The 12 point defects in crystals that contain nitrogen in the table are listed with their distance to the site's neighbours, change in volume per atom and maximum gap near the Fermi level. These were obtained from calculations with LAK in VASP 6.6.1.

```json
[
  {"crystal": "BaSi6N8", "crystal structure": "Imm2", "defect": "C-doped, cell of 30 atoms", "mean distance to neighbours (Å)": 1.767, "change in volume (%)": 1.004, "max. gap near the Fermi level (eV)": 2.00},
  {"crystal": "Si3N4", "crystal structure": "I-43d", "defect": "Ge-doped, cell of 28 atoms", "mean distance to neighbours (Å)": 1.849, "change in volume (%)": 1.537, "max. gap near the Fermi level (eV)": 4.81},
  {"crystal": "Al2GaN3", "crystal structure": "P6_3mc", "defect": "Ge-doped, cell of 48 atoms", "mean distance to neighbours (Å)": 1.981, "change in volume (%)": 1.315, "max. gap near the Fermi level (eV)": 3.35},
  {"crystal": "Al5GaN6", "crystal structure": "Cm", "defect": "16.7% C", "mean distance to neighbours (Å)": 2.000, "change in volume (%)": 2.740, "max. gap near the Fermi level (eV)": 3.20},
  {"crystal": "ScAl2InN4", "crystal structure": "R-3m", "defect": "12.5% Si", "mean distance to neighbours (Å)": 2.014, "change in volume (%)": -0.801, "max. gap near the Fermi level (eV)": 1.96},
  {"crystal": "GaAl3N4", "crystal structure": "P3m1", "defect": "Ge-doped, cell of 32 atoms", "mean distance to neighbours (Å)": 2.032, "change in volume (%)": 1.248, "max. gap near the Fermi level (eV)": 3.46},
  {"crystal": "GaN", "crystal structure": "wurtzite", "defect": "O-doped, cell of 36 atoms", "mean distance to neighbours (Å)": 2.051, "change in volume (%)": 1.370, "max. gap near the Fermi level (eV)": 2.20},
  {"crystal": "Ge3N4", "crystal structure": "P6_3/m", "defect": "16.7% Ag", "mean distance to neighbours (Å)": 2.103, "change in volume (%)": 1.547, "max. gap near the Fermi level (eV)": 0.77},
  {"crystal": "Al3In2N5", "crystal structure": "R-3m", "defect": "Ti-doped, cell of 40 atoms", "mean distance to neighbours (Å)": 2.227, "change in volume (%)": -1.177, "max. gap near the Fermi level (eV)": 1.99},
  {"crystal": "Ga2InN3", "crystal structure": "R3", "defect": "Cd-doped, cell of 24 atoms", "mean distance to neighbours (Å)": 2.228, "change in volume (%)": 0.352, "max. gap near the Fermi level (eV)": 1.28},
  {"crystal": "SrSi6N8", "crystal structure": "Imm2", "defect": "Ge-doped, cell of 30 atoms", "mean distance to neighbours (Å)": 2.283, "change in volume (%)": 6.836, "max. gap near the Fermi level (eV)": 1.89},
  {"crystal": "YN", "crystal structure": "rock salt", "defect": "P-doped, cell of 32 atoms", "mean distance to neighbours (Å)": 2.634, "change in volume (%)": 3.429, "max. gap near the Fermi level (eV)": 0.65}
]
```

In most cases, a crystal whose distance to the site's neighbours is larger has a smaller maximum gap near the Fermi level. An exception: Ge-doped GaAl3N4, with a larger distance to the site's neighbours than C-doped BaSi6N8 (2.032 Å against 1.767 Å), has a maximum gap near the Fermi level of 3.46 eV, which is larger than the 2.00 eV of C-doped BaSi6N8. Another counterexample: the distance to the site's neighbours is larger for O-doped GaN (2.051 Å) than for ScAl2InN4 with 12.5% Si (2.014 Å), whereas the maximum gap near the Fermi level is larger for O-doped GaN (2.20 eV) than for ScAl2InN4 with 12.5% Si (1.96 eV). In the table, Ge-doped Si3N4 has the largest maximum gap near the Fermi level, at 4.81 eV, and P-doped YN has the smallest maximum gap near the Fermi level, at 0.65 eV.